# Summary of computed band gaps for crystals of space group Pmmm that contain germanium

We calculated the band gaps of 6 crystals of space group Pmmm that contain germanium with r2SCAN as implemented in GPAW, and the values are collected in the table. These calculations were performed on structures previously relaxed with PBEsol. The values of mean atomic mass were taken from the formulas and were not part of the computed results.

| crystal | band gap (eV) | mean atomic mass (u) |
|---|---|---|
| V2SiGe | 0.0 | 50.65 |
| Al3Co4Ge | 0.0 | 48.66 |
| V2GePb | 0.0 | 95.43 |
| Cs2GeSnBr3Cl3 | 0.1 | 80.32 |
| Cs2GeSnI4Br2 | 1.1 | 112.46 |
| CsGeI2Br | 1.6 | 107.85 |

Crystals with a higher mean atomic mass generally had a larger band gap, although the trend was not strict. For V2GePb and Cs2GeSnBr3Cl3, the relation was reversed: V2GePb had the higher mean atomic mass (95.43 u, compared with 80.32 u), yet its band gap (0.0 eV) was smaller than that of Cs2GeSnBr3Cl3 (0.1 eV). The 3 crystals that contain bromine had a mean band gap of 0.9 eV, compared with 0.0 eV for the remainder.

The calculations say nothing about whether each of these crystals can be prepared. Some have only been proposed in theory.